**Computed formation energy, shear modulus and volume per atom for crystals of space group P6_3mc**

The table below lists the formation energy, shear modulus and volume per atom of 12 crystals of space group P6_3mc, all calculated with LDA in SIESTA.

| crystal | formation energy (eV/atom) | shear modulus (GPa) | volume per atom (Å³) |
|---|---|---|---|
| GaInSe2 | -0.5049 | 18.4 | 25.66 |
| Na2LiSb | -0.5006 | 11.0 | 24.50 |
| MgHgS2 | -0.9037 | 15.4 | 23.77 |
| GaInS2 | -0.7290 | 22.5 | 22.65 |
| CuTeCN | 0.4917 | 12.3 | 22.54 |
| ZnHgS2 | -0.5120 | 21.5 | 21.95 |
| SnS2 | -0.5369 | 27.8 | 21.84 |
| NaLi2Sb | -0.5915 | 20.1 | 21.56 |
| HfS2 | -1.7838 | 26.4 | 20.99 |
| ReTeS | -0.1724 | 37.6 | 19.54 |
| PtS2 | -0.5386 | 34.1 | 17.80 |
| SiC | -0.2816 | 193.5 | 10.27 |

There is a general tendency in the table for the volume per atom to be smaller when the shear modulus is higher. GaInSe2 and CuTeCN show that the rule can fail. The shear modulus is higher for GaInSe2 (18.4 GPa) than for CuTeCN (12.3 GPa), whereas the volume per atom is larger for GaInSe2 (25.66 Å³) than for CuTeCN (22.54 Å³). The highest shear modulus in the table belongs to SiC (193.5 GPa), the lowest to Na2LiSb (11.0 GPa).